**Calculated substitution energy, distance to the site's neighbours, change in volume per atom and density of states near the Fermi level of point defects in crystals that contain aluminium**

The following table contains calculated substitution energy, distance to the site's neighbours, change in volume per atom and density of states near the Fermi level for 13 point defects in crystals that contain aluminium. The calculations used BEEF-vdW as implemented in VASP 6.6.1.

<table>
<tr><th>crystal</th><th>crystal structure</th><th>defect</th><th>substitution energy (eV)</th><th>mean distance to neighbours (Å)</th><th>change in volume (%)</th><th>DOS within 0.4 eV of the Fermi level (states/eV per atom)</th></tr>
<tr><td>AlNi7</td><td>Fm-3m</td><td>Zn-doped, cell of 32 atoms</td><td>1.10</td><td>2.527</td><td>0.23</td><td>1.3</td></tr>
<tr><td>MnAlCo2</td><td>Heusler</td><td>Ir-doped, cell of 32 atoms</td><td>-0.49</td><td>2.542</td><td>1.48</td><td>0.7</td></tr>
<tr><td>Ti3AlC</td><td>Pm-3m</td><td>Zr-doped, cell of 40 atoms</td><td>0.38</td><td>2.195</td><td>1.21</td><td>0.7</td></tr>
<tr><td>TiTaAl2</td><td>P4/mmm</td><td>Zn-doped, cell of 32 atoms</td><td>0.56</td><td>2.855</td><td>-0.15</td><td>0.6</td></tr>
<tr><td>AlCo</td><td>CsCl type</td><td>Pb-doped, cell of 32 atoms</td><td>3.96</td><td>2.572</td><td>3.19</td><td>0.6</td></tr>
<tr><td>TiAlCu2</td><td>Heusler</td><td>Cd-doped, cell of 32 atoms</td><td>1.00</td><td>2.708</td><td>1.30</td><td>0.5</td></tr>
<tr><td>NbAlCo2</td><td>Heusler</td><td>Ni-doped, cell of 32 atoms</td><td>0.23</td><td>2.596</td><td>0.23</td><td>0.5</td></tr>
<tr><td>AlNi</td><td>CsCl type</td><td>Mg-doped, cell of 32 atoms</td><td>2.05</td><td>2.649</td><td>2.45</td><td>0.4</td></tr>
<tr><td>Al</td><td>fcc</td><td>Bi-doped, cell of 36 atoms</td><td>1.85</td><td>3.016</td><td>3.56</td><td>0.4</td></tr>
<tr><td>Al2Pt</td><td>antifluorite</td><td>Cd-doped, cell of 24 atoms</td><td>1.30</td><td>2.713</td><td>1.91</td><td>0.4</td></tr>
<tr><td>AlCo2Si2</td><td>P-3m1</td><td>Ga-doped, cell of 45 atoms</td><td>0.55</td><td>2.612</td><td>0.71</td><td>0.4</td></tr>
<tr><td>NbAl5Ni2</td><td>I4/mmm</td><td>Co-doped, cell of 32 atoms</td><td>0.07</td><td>2.583</td><td>-0.26</td><td>0.3</td></tr>
<tr><td>Al3Pt2</td><td>P-3m1</td><td>Pb-doped, cell of 45 atoms</td><td>2.53</td><td>2.976</td><td>1.83</td><td>0.2</td></tr>
</table>

Crystals with a higher substitution energy generally have a larger change in volume per atom as well. Contrary to this tendency, the change in volume per atom of Zn-doped TiTaAl2 (-0.15 %) is smaller than that of Ir-doped MnAlCo2 (1.48 %), even though the substitution energy of Zn-doped TiTaAl2 (0.56 eV) is higher than that of Ir-doped MnAlCo2 (-0.49 eV). Of the crystals listed, Pb-doped AlCo has the highest substitution energy (3.96 eV) and Ir-doped MnAlCo2 the lowest (-0.49 eV). All defects are neutral, and their energies refer to atoms exchanged with the pure elements.